Below are band gaps of 8 crystals that contain lanthanum. None of the values is measured. They were computed in VASP 6.6.1 with HSE06. The geometries are PBEsol-relaxed. Mean atomic mass is derived from the formula. It is not an output of the calculations.

| crystal | mean atomic mass (u) | band gap (eV) |
|---|---|---|
| LaScIn2O6 (P-6m2) | 51.0 | 2.56 |
| La5AlO9 (R3) | 57.7 | 5.51 |
| NaLaZr2O6 (Imm2) | 44.0 | 5.38 |
| CaLaTiAlO6 (F-43m) | 35.0 | 4.51 |
| LaSb (rock salt) | 130.3 | 0.00 |
| LaAs (rock salt) | 106.9 | 0.00 |
| La2TiCoS6 (Fm-3m) | 57.7 | 0.00 |
| LaP (rock salt) | 84.9 | 0.00 |

The mean atomic mass and the band gap tend to move in opposite directions. Crystals with a higher mean atomic mass mostly have a smaller band gap. La5AlO9 and CaLaTiAlO6 form an exception. La5AlO9 has a higher mean atomic mass (57.7 u against 35.0 u). Its band gap is larger all the same (5.51 eV against 4.51 eV).